### Calculated lattice parameter b and lattice parameter a of crystals of space group P2_1 that contain arsenic

Listed here are lattice parameter b and lattice parameter a for 11 crystals of space group P2_1 that contain arsenic. The values were obtained from calculations with PBE in VASP.

```
crystal        b (Å)  a (Å)
Pd2AsPBr2       6.87   5.86
CsAsH2O4        6.74   5.09
CoNiGe6As6      6.16   6.41
CoGe3As3        6.11   6.36
CrCoSi6As6      6.04   6.27
AlGaCo2Cu2As2   5.92   5.87
CoAuAs2S2       5.91   5.88
TiGeAs2O        5.85   6.37
Hf2AsBrO2       5.81   5.80
Hf2AsClO2       5.75   5.66
Ni2AsPS2        5.63   5.63
```

No consistent tendency links the lattice parameter a to the lattice parameter b among the listed crystals. The lattice parameter b ranges from 5.63 Å for Ni2AsPS2 to 6.87 Å for Pd2AsPBr2.